**Minimum direct gaps calculated for crystals that contain phosphorus**

For 19 crystals that contain phosphorus, the minimum direct gaps were obtained from r2SCAN+D3(BJ) calculations carried out in VASP 6.6.1, and the results are compiled below. Prior to these calculations, all structures were relaxed with PBE+D3(BJ). The mean atomic mass column is determined by the formula of each crystal, not by the calculations.

```
crystal,structure,minimum direct gap (eV),mean atomic mass (u)
In2PI,R3m,1.4,96.9
BPS4,I222,2.4,28.3
GaB5P2N4,Amm2,1.0,20.1
B4PN3,Pmm2,1.4,14.5
P2Se3,P2_1/c,1.8,59.8
Al6PN5,P-6m2,1.9,21.9
In2PCl,R3m,1.4,74.0
Zn2PI,P3m1,1.2,72.2
P2Te3,Pnma,0.5,88.9
AlB2PN2,P-6m2,0.3,17.9
In2PBr,R3m,1.5,85.1
Al2B4P3N3,Amm2,1.6,19.3
InSbPN,P3m1,0.6,70.4
AlGa2B3P6,Amm2,1.2,32.1
LiLaPCl,R3m,2.5,53.1
SiP2,Pbam,0.8,30.0
SiPBr,Ima2,1.5,46.3
AlB5P2N4,Amm2,1.0,16.6
SiPbP2,P3m1,1.1,74.3
```

With 2.5 eV, the minimum direct gap of LiLaPCl is the largest in the set. The smallest minimum direct gap, 0.3 eV, is calculated for AlB2PN2. The mean atomic mass and the minimum direct gap of the listed crystals do not appear to be correlated in any clear way. The minimum direct gap neither rises nor falls consistently in the series In2PCl 1.4 eV, In2PBr 1.5 eV, In2PI 1.4 eV, which differs only in one element taken from successive periods of the same group.